Densities of states near the Fermi level of crystals that contain tin

Table of densities of states near the Fermi level, calculated with PBEsol+D3(BJ) in GPAW, covering 8 crystals that contain tin. Structures were relaxed beforehand with r2SCAN. Mean atomic masses were taken from the formulae and are not outputs of the runs.

```json
[
  {"crystal": "Si4GeSn3", "structure": "P3m1", "DOS within 0.2 eV of the Fermi level (states/eV per atom)": 0.0, "mean atomic mass (u)": 68},
  {"crystal": "Cu2HgSnTeSeS2", "structure": "Cm", "DOS within 0.2 eV of the Fermi level (states/eV per atom)": 0.1, "mean atomic mass (u)": 90},
  {"crystal": "Zn2CdSnO4", "structure": "P3m1", "DOS within 0.2 eV of the Fermi level (states/eV per atom)": 0.1, "mean atomic mass (u)": 53},
  {"crystal": "Cu3Sn", "structure": "Pmmn", "DOS within 0.2 eV of the Fermi level (states/eV per atom)": 0.3, "mean atomic mass (u)": 77},
  {"crystal": "CuAu3Sn4", "structure": "C2/m", "DOS within 0.2 eV of the Fermi level (states/eV per atom)": 0.3, "mean atomic mass (u)": 141},
  {"crystal": "InCuSn", "structure": "R-3m", "DOS within 0.2 eV of the Fermi level (states/eV per atom)": 0.4, "mean atomic mass (u)": 99},
  {"crystal": "AuSn", "structure": "P4/mmm", "DOS within 0.2 eV of the Fermi level (states/eV per atom)": 0.4, "mean atomic mass (u)": 158},
  {"crystal": "ZnSn3", "structure": "P6_3/mmc", "DOS within 0.2 eV of the Fermi level (states/eV per atom)": 0.5, "mean atomic mass (u)": 105}
]
```

The density of states near the Fermi level broadly follows the mean atomic mass: a higher mean atomic mass usually comes with a higher density of states near the Fermi level. The trend fails for CuAu3Sn4 and InCuSn. Although the mean atomic mass of CuAu3Sn4 is higher (141 u, against 99 u), its density of states near the Fermi level is lower, at 0.3 states/eV per atom against 0.4 states/eV per atom. Range of density of states near the Fermi level: from 0.0 states/eV per atom for Si4GeSn3 up to 0.5 states/eV per atom for ZnSn3.